Here we look at 8 single layers. Their effective hole mass and band gap were calculated with LDA, using SIESTA, and are collected in the table.

```
crystal         hole mass (mₑ)  band gap (eV)
GeSe                      0.12           0.97
Al5GaTe2Se4               0.26           1.83
InTe                      4.13           1.73
ZrHf2S6                   0.22           0.93
GaIn5Te2Se4               0.23           1.15
Sn3PbO4                   3.66           2.49
ZnSiCl6                   1.47           3.64
Al3GaIn2Te2Se4            2.02           1.95
```

If we order the crystals by effective hole mass, the band gap mostly increases along the list as well. A case that runs against it is InTe, whose effective hole mass of 4.13 mₑ exceeds the 1.47 mₑ of ZnSiCl6, while its band gap of 1.73 eV is smaller than the value for ZnSiCl6, 3.64 eV. The largest effective hole mass in the table is that of InTe, at 4.13 mₑ. At the other end stands GeSe, with 0.12 mₑ. A mean effective hole mass of 0.66 mₑ is found for the 4 crystals that contain selenium, and one of 2.37 mₑ for the rest.